The 8 crystals of space group Pmmn that contain gold in this table are compared by mean nearest-neighbour distance, density and density of states near the Fermi level. The calculations used PBEsol and were run in VASP 6.6.1. The mean atomic mass is not a calculated result. It follows directly from the chemical formula.

| crystal | mean nearest-neighbour distance (Å) | density (g/cm³) | DOS within 0.2 eV of the Fermi level (states/eV per atom) | mean atomic mass (u) |
|---|---|---|---|---|
| Ag2AuSn | 2.90 | 12.08 | 0.29 | 132.9 |
| Cu2AuSn | 2.69 | 11.93 | 0.26 | 110.7 |
| Au3Pd | 2.80 | 17.71 | 0.28 | 174.3 |
| CuAu | 2.61 | 15.09 | 0.27 | 130.3 |
| Au3Bi | 2.87 | 16.37 | 0.40 | 200.0 |
| InAu3 | 2.90 | 16.38 | 0.31 | 176.4 |
| AgAu3 | 2.86 | 17.16 | 0.34 | 174.7 |
| Ag3Au | 2.84 | 12.93 | 0.24 | 130.1 |

- As a rule, a higher density of states near the Fermi level goes with a higher mean atomic mass, though not in every case.
- Compare Ag2AuSn (density of states near the Fermi level 0.29 states/eV per atom, mean atomic mass 132.9 u) with Au3Pd (density of states near the Fermi level 0.28 states/eV per atom, mean atomic mass 174.3 u). The density of states near the Fermi level is higher for Ag2AuSn, but the mean atomic mass is lower, contrary to the tendency.
- Of the crystals listed, Au3Bi has the highest density of states near the Fermi level, 0.40 states/eV per atom, and Ag3Au has the lowest, 0.24 states/eV per atom.